Point defects in crystals that contain gallium: change in volume per atom and distance to the site's neighbours

Below are the change in volume per atom and distance to the site's neighbours of 9 point defects in crystals that contain gallium. All values come from PBEsol calculations run in VASP 6.6.1.

\begin{tabular}{lrrrr}
\hline
crystal & crystal structure & defect & change in volume (\%) & mean distance to neighbours (Å) \\
\hline
AlGa5Sb2As4 & Cm & Pb-doped, cell of 24 atoms & 3.61 & 2.76 \\
GaSb & zinc blende & Te-doped, cell of 32 atoms & 1.32 & 2.75 \\
Ga6InSb5As2 & R3m & 5.56\% Cd & 0.55 & 2.73 \\
Ga2InAsP2 & P3m1 & 25\% Si & 1.24 & 2.49 \\
AlGaIn2As4 & R3m & 25\% Ge & -1.53 & 2.49 \\
AlGaInAs3 & P3m1 & 25\% Zn & -0.48 & 2.46 \\
GaAl3As4 & R3m & 16.7\% Si & -0.28 & 2.41 \\
GaAlP2 & R3m & Ge-doped, −2.4\% biaxial strain in the (0001) plane, cell of 32 atoms & 0.89 & 2.41 \\
GaN & Cmc2\_1 & 25\% Eu, −1.2\% biaxial strain in the (11-20) plane & 10.67 & 2.18 \\
\hline
\end{tabular}

The distance to the site's neighbours is largest for Pb-doped AlGa5Sb2As4 (2.76 Å) and smallest for GaN with 25% Eu (2.18 Å). For this set of crystals, knowing the change in volume per atom tells us little about the distance to the site's neighbours. Among the 3 crystals that contain antimony, the mean distance to the site's neighbours comes to 2.75 Å. The other crystals reach a mean of 2.41 Å.